# Crystals of space group P3m1: calculated formation energy and volume per atom

We calculated the formation energy and volume per atom for 9 crystals of space group P3m1 and collected the results in the table below. The method was PET-MAD-S 1.6, and the program was UPET.

| crystal | formation energy (eV/atom) | volume per atom (Å³) |
|---|---|---|
| Al2WMoN4 | -0.8273 | 11.1 |
| Cd3SeS2 | -0.8013 | 26.5 |
| Ga3InP4 | -0.4479 | 21.6 |
| AlIn2Sb2As | -0.2928 | 30.7 |
| Al2SbP3 | -0.2809 | 23.7 |
| Ga2SbN | -0.1137 | 18.3 |
| Si2Ge | 0.0048 | 21.0 |
| InCuPd2 | 0.0276 | 16.2 |
| AlGaBSb3 | 0.0886 | 25.4 |

The largest volume per atom in the table belonged to AlIn2Sb2As, with 30.7 Å³, and the smallest to Al2WMoN4, with 11.1 Å³. We also compared the formation energy with the volume per atom, but in this table the two showed no clear relation. Averaged over the 4 crystals that contain antimony, the volume per atom was 24.5 Å³. Averaged over the others, it was 19.3 Å³.